**Computed density and volume per atom of selected crystals of space group P6/mmm**

The calculations used PBE as implemented in the unnamed plane-wave code. They were carried out for 15 crystals of space group P6/mmm. The table gives the resulting density and volume per atom. The mean atomic mass was taken from the formula. The calculations do not affect it.

```
crystal  mean atomic mass (u)  density (g/cm³)  volume per atom (Å³)
SrC8                     20.4             2.89                 11.74
Li2ZrO2                  27.4             4.21                 10.82
Si4P                     28.7             2.10                 22.67
K3H                      29.6             0.75                 65.38
LaO4                     40.6             5.67                 11.89
V                        50.9             5.97                 14.18
Li3Os                    52.8             6.42                 13.64
Mn                       54.9             8.46                 10.78
AlB2Sb3                  69.0             5.66                 20.24
LuY3O2                   78.9             3.55                 36.96
Lu3Sc2O                 105.1             4.91                 35.55
W3Si2                   121.5            10.57                 19.09
Au2Br                   157.9            11.36                 23.08
CdW2                    160.0            15.16                 17.53
Hf4Pt                   181.8            13.26                 22.77
```

The table shows a tendency. A higher density usually comes with a higher mean atomic mass. Compare LaO4 with LuY3O2. LaO4 has the higher density of the two, 5.67 g/cm³ against 3.55 g/cm³. Its mean atomic mass is still lower, 40.6 u against 78.9 u. This pair is an exception. LuY3O2 is less dense than LaO4, although its atoms are heavier. The reason is the space per atom. Each atom of LuY3O2 occupies 36.96 Å³. In LaO4 the value is 11.89 Å³. The density ranges from 0.75 g/cm³ for K3H to 15.16 g/cm³ for CdW2.

Measured volumes are usually slightly smaller than those from PBE. The calculated densities are correspondingly slightly low.